We calculate the maximum shift of a host atom, density of states near the Fermi level, outward shift of the neighbours and defect formation energy of 6 tellurium vacancies with PBEsol in GPAW, and the table below gives the results.

```
crystal      crystal structure                                                defect  max. shift of a host atom (Å)  DOS within 0.4 eV of the Fermi level (states/eV per atom)  mean outward shift of neighbours (Å)  defect formation energy (eV)
Hf3Te2Se2S2                  –                   Te vacancy, sheet, cell of 26 atoms                          0.306                                                      0.311                                   0.3                         2.324
ScTaGe2Te2                P4mm            Te vacancy (5-fold site), cell of 23 atoms                          0.095                                                      0.355                                   0.0                         2.320
RhTe2                     Pa-3                          Te vacancy, cell of 23 atoms                          0.339                                                      0.588                                   0.0                         2.061
In2TeSe                   R-3m                          Te vacancy, cell of 27 atoms                          0.436                                                      0.364                                  -0.4                         1.217
Ga2GeTe4                     –    Te vacancy (next to 6 Ga), sheet, cell of 27 atoms                          0.290                                                      0.286                                   0.2                         0.965
LiGaTe2                    R3m  Te vacancy (next to 1 Ga and 3 Li), cell of 27 atoms                          0.599                                                      0.059                                  -0.4                         0.601
```

The maximum shift of a host atom tends to fall as the outward shift of the neighbours rises: where the outward shift of the neighbours is larger, the maximum shift of a host atom is mostly smaller. The Te vacancy in Hf3Te2Se2S2 and the Te vacancy in ScTaGe2Te2 go against this tendency: the Te vacancy in Hf3Te2Se2S2 has the larger outward shift of the neighbours (0.3 Å against 0.0 Å), yet its maximum shift of a host atom is larger, 0.306 Å against 0.095 Å. Of all entries, the Te vacancy in LiGaTe2 shows the largest maximum shift of a host atom (0.599 Å) and the Te vacancy in ScTaGe2Te2 the smallest maximum shift of a host atom (0.095 Å).